The table lists the minimum direct gap and formation energy of 10 crystals of four elements, calculated with PBEsol in SIESTA 5.4.2.

```
crystal             minimum direct gap (eV)  formation energy (eV/atom)
Na2Cu2TeSe (P4mm)                     0.317                      -0.500
MgCdTeS (P3m1)                        0.679                      -0.728
ZnCdSeS (R3m)                         1.293                      -0.640
Mg2CdWO6 (Imm2)                       1.803                      -2.065
MgSc2GeO6 (P4/mmm)                    1.903                      -2.307
Ba2ZrPbO6 (Fm-3m)                     2.018                      -2.685
YNbPb2O6 (Fm-3m)                      2.177                      -2.396
V2CdHgO7 (C2)                         2.344                      -1.932
HfTiSi2O8 (I-4)                       2.562                      -3.161
RbKCd2F6 (P4/mmm)                     4.523                      -2.551
```

Where the formation energy is higher, the minimum direct gap is usually smaller. V2CdHgO7 has a higher formation energy than MgSc2GeO6 (-1.932 eV/atom against -2.307 eV/atom). Its minimum direct gap, at 2.344 eV, is nevertheless larger than the 1.903 eV of MgSc2GeO6.